# Computed band gaps for crystals of space group P4/mmm that contain bismuth

The table lists the calculated band gaps of 10 crystals of space group P4/mmm that contain bismuth, obtained at the PBEsol level with SIESTA 5.4.2. The atomic positions and cells came from an earlier relaxation with r2SCAN. Unlike the other columns, the mean atomic mass required no calculation beyond the formula.

| crystal | band gap (eV) | mean atomic mass (u) |
|---|---|---|
| LaAl2BiO6 | 2.89 | 49.8 |
| LuAl2BiO6 | 2.75 | 53.4 |
| KHf2BiO6 | 2.08 | 70.1 |
| KZr2BiO6 | 1.93 | 52.7 |
| KSn2BiO6 | 1.35 | 58.1 |
| BaPd2Bi2 | 0.00 | 153.6 |
| CsLaBi2O7 | 0.00 | 72.9 |
| Cs2AuBiI6 | 0.00 | 143.3 |
| LuFe2BiO6 | 0.00 | 59.2 |
| Sr2FeBiO6 | 0.00 | 53.6 |

Where the band gap was larger, the mean atomic mass was usually lower. The tendency did not hold for KHf2BiO6 and Sr2FeBiO6. Although KHf2BiO6 had the larger band gap, 2.08 eV against 0.00 eV, its mean atomic mass was higher (70.1 u against 53.6 u).